# Crystals that contain rhodium compared by volume per atom and density

Calculations with PET-MAD-S 1.6 in UPET 0.3.1 provided the volume per atom and density of 16 crystals that contain rhodium, which are summarized in the table below. The mean atomic mass listed in the table is not a calculated result. It follows directly from the chemical formula.

```json
[
  {"crystal": "RhPb2 (I4/mcm)", "mean atomic mass (u)": 172, "volume per atom (Å³)": 22.34, "density (g/cm³)": 12.8},
  {"crystal": "PtRhIr2 (P4mm)", "mean atomic mass (u)": 171, "volume per atom (Å³)": 14.39, "density (g/cm³)": 19.7},
  {"crystal": "PtRh3 (Imm2)", "mean atomic mass (u)": 126, "volume per atom (Å³)": 14.25, "density (g/cm³)": 14.7},
  {"crystal": "InRh (CsCl type)", "mean atomic mass (u)": 109, "volume per atom (Å³)": 16.50, "density (g/cm³)": 11.0},
  {"crystal": "Nb6PtRh (P4/mmm)", "mean atomic mass (u)": 107, "volume per atom (Å³)": 17.32, "density (g/cm³)": 10.2},
  {"crystal": "HfRhSi (P-62m)", "mean atomic mass (u)": 103, "volume per atom (Å³)": 15.53, "density (g/cm³)": 11.0},
  {"crystal": "Rh9Mo (P-6m2)", "mean atomic mass (u)": 102, "volume per atom (Å³)": 13.97, "density (g/cm³)": 12.1},
  {"crystal": "NbCoAgRh (Pmmm)", "mean atomic mass (u)": 91, "volume per atom (Å³)": 14.38, "density (g/cm³)": 10.5},
  {"crystal": "RhGe (Pnma)", "mean atomic mass (u)": 88, "volume per atom (Å³)": 15.28, "density (g/cm³)": 9.5},
  {"crystal": "CuRh (Cmmm)", "mean atomic mass (u)": 83, "volume per atom (Å³)": 12.96, "density (g/cm³)": 10.7},
  {"crystal": "BaRh2P2 (I4/mmm)", "mean atomic mass (u)": 81, "volume per atom (Å³)": 19.99, "density (g/cm³)": 6.7},
  {"crystal": "AlRh (C2/m)", "mean atomic mass (u)": 65, "volume per atom (Å³)": 13.69, "density (g/cm³)": 7.9},
  {"crystal": "LaRh2B2C (I4/mmm)", "mean atomic mass (u)": 63, "volume per atom (Å³)": 12.84, "density (g/cm³)": 8.2},
  {"crystal": "TaRhO4 (I4_1md)", "mean atomic mass (u)": 58, "volume per atom (Å³)": 11.20, "density (g/cm³)": 8.6},
  {"crystal": "CuRhO2 (R-3m)", "mean atomic mass (u)": 50, "volume per atom (Å³)": 11.70, "density (g/cm³)": 7.0},
  {"crystal": "LiAl2Rh (Heusler)", "mean atomic mass (u)": 41, "volume per atom (Å³)": 13.51, "density (g/cm³)": 5.0}
]
```

- When the crystals are compared pairwise, the one with the larger volume per atom mostly has the higher mean atomic mass too.
- Not every pair follows the rule. For BaRh2P2 the volume per atom is 19.99 Å³ and for PtRh3 it is 14.25 Å³, yet the mean atomic mass of BaRh2P2 (81 u) is lower than that of PtRh3 (126 u).
- Among these crystals, RhPb2 has the largest volume per atom (22.34 Å³), while TaRhO4 has the smallest (11.20 Å³).